For each of 11 films with (101) faces, the workflow calculated the mean nearest-neighbour distance, band gap and surface energy with r2SCAN+rVV10, using the unnamed plane-wave code. The results are collected in the following table.

| crystal | crystal structure | film | mean nearest-neighbour distance (Å) | band gap (eV) | surface energy (J/m²) |
|---|---|---|---|---|---|
| BeO(101) | P4_2/mnm | 11.6 Å | 1.5705 | 6.2 | 2.051 |
| ZrSiO4(101) | I4_1/a | 12.9 Å | 1.7160 | 4.1 | 1.977 |
| HfGeO4(101) | I4_1/a | 8.8 Å | 1.8109 | 4.0 | 2.062 |
| YVO4(101) | I4_1/a | 9.1 Å | 1.7967 | 3.4 | 1.291 |
| Ba3Lu2O6(101) | I4/mmm | 8.4 Å | 2.2436 | 3.0 | 0.909 |
| Ba3Sc2O6(101) | I4/mmm | 12.1 Å | 2.1917 | 2.8 | 0.952 |
| SrAlGaSe4(101) | P4/nbm | 9.6 Å | 2.4481 | 2.4 | 0.726 |
| CoSn2(101) | I4/mcm | 4.1 Å | 2.5931 | 0.0 | 1.049 |
| NiIrSn4(101) | P4/mmm | 10.9 Å | 2.6750 | 0.0 | 0.921 |
| Nb2Ni(101) | I4/mcm | 11.4 Å | 2.5232 | 0.0 | 2.938 |
| NiRuSi4(101) | P4/mmm | 6.4 Å | 2.3003 | 0.0 | 1.422 |

Among all entries, NiIrSn4(101) shows the largest mean nearest-neighbour distance and BeO(101) the smallest mean nearest-neighbour distance, with values of 2.6750 Å and 1.5705 Å respectively. Comparing the columns shows that a smaller mean nearest-neighbour distance mostly accompanies a larger band gap, even if the pattern has exceptions. One exception is HfGeO4(101) compared with YVO4(101). Although the band gap of HfGeO4(101) is larger, at 4.0 eV against 3.4 eV, its mean nearest-neighbour distance of 1.8109 Å is larger than the 1.7967 Å of YVO4(101).